### Calculated formation energies for crystals with the half-Heusler structure

I calculated the formation energies of 8 crystals with the half-Heusler structure with RPA@r2SCAN, using VASP 6.6.1, and collected the results in the following table. The crystal structures used here had been relaxed beforehand with r2SCAN. The mean atomic mass in the table was not a result of the calculations but followed directly from the formula of each crystal.

| crystal | formation energy (eV/atom) | mean atomic mass (u) |
|---|---|---|
| NbTlPt | -0.161 | 164 |
| TaIrGe | -0.628 | 149 |
| HfGaAu | -0.465 | 148 |
| NbInPt | -0.470 | 134 |
| NbGaPt | -0.631 | 119 |
| TiPtSi | -0.919 | 90 |
| ScPdP | -1.064 | 61 |
| NaSrP | -0.955 | 47 |

- When the crystals were compared, those with a higher formation energy mostly also had a higher mean atomic mass.
- An exception to this was HfGaAu: its formation energy (-0.465 eV/atom) was higher than that of TaIrGe (-0.628 eV/atom), but its mean atomic mass (148 u) was lower than that of TaIrGe (149 u).
- NbTlPt had the highest formation energy of all the crystals, -0.161 eV/atom, whereas the formation energy of ScPdP was the lowest, -1.064 eV/atom.
- Going down the group in the series NbGaPt -0.631 eV/atom, NbInPt -0.470 eV/atom, NbTlPt -0.161 eV/atom, the formation energy rose each time.